## Band gap, mean nearest-neighbour distance, formation energy and density of crystals that contain sulfur

The table below lists the band gap, mean nearest-neighbour distance, formation energy and density of 10 crystals that contain sulfur, calculated with rVV10 in the unnamed plane-wave code.

\begin{tabular}{lrrrrr}
\hline
crystal & structure & band gap (eV) & mean nearest-neighbour distance (Å) & formation energy (eV/atom) & density (g/cm³) \\
\hline
H3C4S2NO & P-1 & 1.03 & 1.3053 & -0.223 & 1.8 \\
CrPS4 & C2/m & 0.60 & 2.1306 & -0.550 & 2.8 \\
NiPS4 & C2/m & 0.00 & 2.1094 & -0.318 & 3.1 \\
NbMo3S8 & Imm2 & 0.00 & 2.4451 & -1.012 & 4.7 \\
ZnPbS2 & P6\_3mc & 0.80 & 2.4861 & -0.681 & 5.6 \\
Zr3WSe6S2 & P3m1 & 0.00 & 2.6535 & -1.009 & 5.7 \\
Pt2WSnS8 & Cm & 0.00 & 2.4486 & -0.448 & 6.3 \\
Ge2Pb2TeSe2S & Pm & 0.43 & 2.7437 & -0.331 & 6.4 \\
SnPbSeS & Pmn2\_1 & 0.38 & 2.8602 & -0.570 & 6.4 \\
ZnHg2S3 & P1 & 0.95 & 2.3758 & -0.366 & 6.8 \\
\hline
\end{tabular}

At the top of the range for density is ZnHg2S3, with 6.8 g/cm³. At the bottom is H3C4S2NO, with 1.8 g/cm³. If the crystals are compared in pairs, the one with the larger mean nearest-neighbour distance usually also has the higher density. Zr3WSe6S2 and ZnHg2S3 go against this tendency. The mean nearest-neighbour distance is larger for Zr3WSe6S2 (2.6535 Å) than for ZnHg2S3 (2.3758 Å), whereas the density of Zr3WSe6S2, 5.7 g/cm³, is lower than that of ZnHg2S3, 6.8 g/cm³.

Calculations of this kind do not tell us whether all of these crystals can actually be made, and some of them exist only on paper.